The table below lists the minimum direct gaps of 9 crystals that contain caesium, calculated with PBE+D3 in GPAW 26.7.0. The structures themselves were relaxed with PBE, not with the method used for the values. The mean atomic mass column needs no calculation of the crystal. The formula fixes it.

```
crystal     structure  minimum direct gap (eV)  mean atomic mass (u)
CsLuS2O8         C2/m                      5.7                    42
CsPH2O4          P2_1                      5.2                    29
Cs2LiLaCl6      Fm-3m                      4.6                    62
CsAsH2O4         P2_1                      4.0                    34
Cs2LiLaBr6      Fm-3m                      3.8                    89
Cs2LiLaI6       Fm-3m                      3.0                   117
Cs2CdAu4S4       Ibam                      2.1                   118
Cs4CdHgTe2       R-3m                      1.8                   137
CsLuTeSe         Pmm2                      1.5                   129
```

Crystals with a larger minimum direct gap mostly have a lower mean atomic mass. An exception is CsLuS2O8: its minimum direct gap is larger than that of CsPH2O4 (5.7 eV against 5.2 eV), yet its mean atomic mass is higher (42 u against 29 u). The minimum direct gap ranges from 1.5 eV for CsLuTeSe up to 5.7 eV for CsLuS2O8. Take the 3 crystals that contain oxygen. Their mean minimum direct gap is 5.0 eV, against 2.8 eV for the others.